For 12 point defects in crystals that contain yttrium I computed the change in volume per atom and distance to the site's neighbours with PBE. The calculations were carried out in VASP 6.6.1, and the table summarizes the results.

```
crystal   crystal structure                                                             defect  change in volume (%)  mean distance to neighbours (Å)
YHSe                  P-6m2                                          N-doped, cell of 24 atoms                  −3.7                             2.85
YPtSb          half-Heusler                                                            12.5% V                  −1.8                             2.67
YScN2                  P3m1                                         Mn-doped, cell of 36 atoms                  −1.7                             2.21
YSe               rock salt                                                              25% P                  −1.5                             2.87
YMgTl                 P-62m                                                           16.7% Al                  −1.0                             3.27
LuYO3                  P3m1                                                           16.7% Zr                  −0.6                             2.31
YScInN3                Imm2  Ti-doped, −1% biaxial strain in the (100) plane, cell of 30 atoms                  −0.5                             2.23
YSc5N6                 C2/m                                         Zr-doped, cell of 36 atoms                   0.0                             2.25
YInN2                P4/nmm                                         Sn-doped, cell of 32 atoms                   0.4                             2.35
Y2Sc3N5                Immm                                                              10% C                   1.1                             2.39
YAlO3                  R-3c                                                           12.5% Ba                   2.2                             2.50
Y2TaNbO8                 C2                                         Ba-doped, cell of 24 atoms                   7.4                             2.66
```

In this table I find no clear relation between the distance to the site's neighbours and the change in volume per atom.